# Results of a calculation of outward shift of the neighbours, defect formation energy and maximum shift of a host atom for point defects in crystals that contain boron

Collected here are the outward shift of the neighbours, defect formation energy and maximum shift of a host atom of 9 point defects in crystals that contain boron. None of the values is taken from experiment, since each was obtained in a PBE calculation with VASP 6.6.1.

```
crystal	crystal structure	defect	mean outward shift of neighbours (Å)	defect formation energy (eV)	max. shift of a host atom (Å)
YB6	Pm-3m	Y vacancy, cell of 27 atoms	-0.01	2.760	0.013
BP	wurtzite	B vacancy, cell of 35 atoms	0.02	2.875	0.035
B6P	R-3m	B vacancy (next to 5 B and 1 P), cell of 27 atoms	0.02	4.533	0.106
Ca3BN3	P4/mmm	Ca vacancy (6-fold site), cell of 27 atoms	0.15	4.902	0.179
Al2InBP4	P3m1	Al vacancy (site 2 of 2), cell of 31 atoms	-0.06	3.647	0.267
MnB2	P6/mmm	Mn-on-B antisite, cell of 24 atoms	0.11	4.471	0.275
Al6GaBP8	P-42m	P vacancy (next to 3 Al and 1 Ga), cell of 31 atoms	-0.18	3.576	0.374
B2AsN	P-4m2	N vacancy, cell of 31 atoms	0.43	3.233	0.461
GaBO3	R-3c	O vacancy, cell of 39 atoms	-0.09	5.687	0.463
```

Across this table, the outward shift of the neighbours and the maximum shift of a host atom show no clear relation to each other. At the upper end of the outward shift of the neighbours values stands the N vacancy in B2AsN with 0.43 Å, and at the lower end stands the P vacancy in Al6GaBP8 with −0.18 Å. The defects carry no charge, and their energies assume that atoms are exchanged with the pure elements.